# Crystals of space group P3m1 with their calculated volume per atom and Fermi velocity

The volume per atom and Fermi velocity of 7 crystals of space group P3m1 are collected here. Each value is the result of a calculation with r2SCAN in VASP.

| crystal | volume per atom (Å³) | mean Fermi velocity (×10⁵ m/s) |
|---|---|---|
| ZrMoCN | 11.708 | 2.976 |
| HfWN2 | 13.127 | 2.166 |
| TaNbN | 13.649 | 6.234 |
| HfWB | 14.682 | 3.414 |
| Hf2AlCu | 18.309 | 3.530 |
| ZnCuS2 | 18.429 | 3.946 |
| CuAgSnBi | 22.421 | 8.972 |

Among these crystals, CuAgSnBi has the highest Fermi velocity (8.972 ×10⁵ m/s) and HfWN2 the lowest Fermi velocity (2.166 ×10⁵ m/s). As a rule here, the Fermi velocity is higher in crystals whose volume per atom is larger. Not every crystal fits. Hf2AlCu has the larger volume per atom (18.309 Å³, against 13.649 Å³ for TaNbN) but the lower Fermi velocity (3.530 ×10⁵ m/s, against 6.234 ×10⁵ m/s). Crystals that contain hafnium, 3 in all, average 3.037 ×10⁵ m/s in Fermi velocity, against 5.532 ×10⁵ m/s for the rest.